Computed transverse speed of sound, Poisson's ratio and volume per atom for crystals with the rock-salt structure

The 13 crystals with the rock-salt structure in the table below were calculated with PET-OMat-S in UPET, and for each we give the transverse speed of sound, Poisson's ratio and volume per atom.

| crystal | transverse speed of sound (km/s) | Poisson's ratio | volume per atom (Å³) |
|---|---|---|---|
| YS | 2.41 | 0.3638 | 21.10 |
| ScN | 5.98 | 0.1919 | 11.53 |
| TlCl | 1.11 | 0.3368 | 34.70 |
| LaS | 2.35 | 0.3247 | 25.39 |
| YP | 3.58 | 0.2218 | 22.81 |
| LaO | 2.57 | 0.3193 | 17.19 |
| BaSe | 2.08 | 0.2547 | 37.38 |
| KH | 2.69 | 0.1913 | 23.17 |
| SiSb | 2.16 | 0.3321 | 22.39 |
| NaH | 3.52 | 0.2320 | 14.09 |
| SrO | 3.36 | 0.2288 | 17.61 |
| CdS | 2.38 | 0.2875 | 20.85 |
| ScS | 3.33 | 0.3197 | 17.79 |

Crystals with a higher Poisson's ratio mostly show a lower transverse speed of sound, although not every pair need follow this. One departure concerns YS and BaSe. With 0.3638, YS has a higher Poisson's ratio than BaSe with 0.2547, but its transverse speed of sound is higher: 2.41 km/s compared with 2.08 km/s. Another case runs against the tendency as well. Although the Poisson's ratio of NaH (0.2320) is higher than that of KH (0.1913), the transverse speed of sound of NaH is higher than that of KH, with 3.52 km/s against 2.69 km/s.